# Crystals of four elements: formation energies

The formation energies given here for 13 crystals of four elements were obtained by calculation, using MACE-MPA-0 as implemented in MACE 0.3.16. The mean atomic mass needs no calculation. It is given by the formula of each crystal.

| crystal | structure | mean atomic mass (u) | formation energy (eV/atom) |
|---|---|---|---|
| FeCo2Ni4Pt | P-4m2 | 75 | -0.05 |
| TiSi2SnO8 | P3 | 29 | -2.63 |
| RbInPdO3 | Imm2 | 59 | -0.95 |
| AlGaInAs3 | P6_3mc | 73 | -0.33 |
| CrMoSiGe | P2_1 | 62 | -0.22 |
| SrGdCuO4 | I4mm | 53 | -2.34 |
| ZrHf2NbSe8 | P-4m2 | 98 | -0.86 |
| Ti2SiGeO8 | I-4 | 27 | -2.62 |
| MgCu2SiSe4 | Pmn2_1 | 62 | -0.54 |
| GdSc4In3O12 | P3m1 | 44 | -2.79 |
| Na5Li2AgO4 | C2/m | 25 | -1.18 |
| Li2CdSiO4 | C2/m | 27 | -2.08 |
| MgCdSn2O6 | Pmn2_1 | 47 | -1.86 |

The highest formation energy in the table belongs to FeCo2Ni4Pt, at -0.05 eV/atom. The lowest belongs to GdSc4In3O12, at -2.79 eV/atom. In most cases, a crystal whose mean atomic mass is higher also has a formation energy that is higher, although there are exceptions. Not every pair follows the trend. GdSc4In3O12, whose mean atomic mass is higher than that of Na5Li2AgO4 (44 u versus 25 u), has a formation energy of -2.79 eV/atom, which is lower than the -1.18 eV/atom found for Na5Li2AgO4. Another case is ZrHf2NbSe8, whose mean atomic mass of 98 u is higher than the 62 u of CrMoSiGe, while its formation energy, -0.86 eV/atom, is lower than the -0.22 eV/atom of CrMoSiGe. For the 8 crystals in the table that contain oxygen, the formation energy averages -2.06 eV/atom, while the remaining crystals average -0.40 eV/atom.